### Overview of the calculated elastic constant C12, transverse speed of sound and elastic constant C13 of crystals that contain molybdenum

Calculations with PET-OMat-S in UPET 0.3.1 were carried out for 12 crystals that contain molybdenum. The resulting elastic constant C12, transverse speed of sound and elastic constant C13 are summarized in the table.

| crystal | structure | C12 (GPa) | transverse speed of sound (km/s) | C13 (GPa) |
|---|---|---|---|---|
| Co6WMo | P-6m2 | 165.96 | 3.4 | 129.5 |
| NbMoN | P4/nmm | 229.84 | 4.0 | 162.9 |
| TaAlW5Mo | R3m | 189.72 | 2.4 | 165.7 |
| Al10WMo | P312 | 73.86 | 4.5 | 81.5 |
| AlWMo | I4mm | 155.71 | 2.7 | 149.5 |
| CdMoSnO6 | P312 | 122.30 | 2.5 | 58.7 |
| CoMoGe | P-62m | 127.76 | 3.1 | 166.3 |
| MoSiC2 | R3m | 133.27 | 3.5 | 147.6 |
| Co4WMo | P-6m2 | 130.44 | 3.0 | 137.3 |
| VMoN2 | P312 | 186.51 | 5.4 | 197.1 |
| Nb2W3Mo3 | R-3m | 178.43 | 2.8 | 192.7 |
| Ti3Ru2Mo | P4/mmm | 141.66 | 3.0 | 125.9 |

Values of the transverse speed of sound range from 2.4 km/s for TaAlW5Mo to 5.4 km/s for VMoN2. No clear relation between elastic constant C13 and transverse speed of sound is apparent in this table. Despite almost equal elastic constants C13, 162.9 GPa for NbMoN and 165.7 GPa for TaAlW5Mo, the two differ markedly in transverse speed of sound: 4.0 km/s against 2.4 km/s.